### Computed band gaps for a set of crystals that contain magnesium

For 12 crystals that contain magnesium, the band gaps were computed with LDA using CP2K 2026.2, and the results are collected in the following table. These calculations start from structures relaxed with a different method, PBE. The mean atomic mass in the table is not a calculated result but follows from the chemical formula.

```
crystal        structure  band gap (eV)  mean atomic mass (u)
MgSiN2              P3m1           1.52                  20.1
Mg7CdO8             P2/m           2.70                  25.7
MgAlGaO4            Imma           3.53                  26.4
Mg2Sc           I4_1/amd           0.00                  31.2
MgGeN2            Pna2_1           2.69                  31.2
MgZn2O3             Ama2           1.36                  33.8
MgZn3O4            I-42m           1.11                  35.6
MgTi11Si8           P4/m           0.00                  38.8
Mg6InAg           P4/mmm           0.00                  46.1
MgZn2Cd3O6          P3m1           0.00                  49.0
MgZnSeS             P3m1           1.35                  50.2
MgCuSn      half-Heusler           0.00                  68.9
```

The band gaps roughly run against the mean atomic masses, with the smaller band gaps found mostly among the crystals of higher mean atomic mass. Compare MgZnSeS and Mg2Sc: the mean atomic mass is higher for MgZnSeS (50.2 u against 31.2 u), whereas the band gap of MgZnSeS is larger (1.35 eV against 0.00 eV). This does not follow the tendency.